### Point defects in crystals that contain gold and their density of states near the Fermi level and change in volume per atom

The density of states near the Fermi level and change in volume per atom shown here for 14 point defects in crystals that contain gold were obtained by calculation, with r2SCAN as the method and VASP as the program.

| crystal | crystal structure | defect | DOS within 0.4 eV of the Fermi level (states/eV per atom) | change in volume (%) |
|---|---|---|---|---|
| Ti3Au | Pm-3n | 16.7% Hf | 0.99 | 3.80 |
| AuPt3 | Cu3Au type | Co-doped, cell of 32 atoms | 0.96 | -1.06 |
| LaAu | Cmcm | Zr-doped, cell of 24 atoms | 0.76 | -2.40 |
| Au | fcc | Ru-doped, cell of 27 atoms | 0.42 | -0.76 |
| LuInAu2 | Heusler | Mg-doped, cell of 32 atoms | 0.37 | -0.36 |
| AuSn | NiAs type | 12.5% Ag | 0.36 | 0.09 |
| KAu4Sn2 | I4/mcm | La-doped, cell of 28 atoms | 0.34 | -1.76 |
| RbIn6Au4 | P-6m2 | 12.5% Cu | 0.32 | -1.45 |
| NbAu2 | P6/mmm | 8.33% Pt | 0.31 | -0.68 |
| Li2GaAu | F-43m | Si-doped, cell of 32 atoms | 0.28 | -0.92 |
| LiAu3 | Cu3Au type | 25% Pd | 0.28 | 1.22 |
| Cu3Au | Cu3Au type | Pd-doped, cell of 32 atoms | 0.26 | -0.76 |
| Ag3Au | Cu3Au type | Ga-doped, cell of 32 atoms | 0.26 | -0.10 |
| MgAu | CsCl type | Pd-doped, cell of 32 atoms | 0.26 | -0.69 |

Between the density of states near the Fermi level and the change in volume per atom there is no clear relation in this table.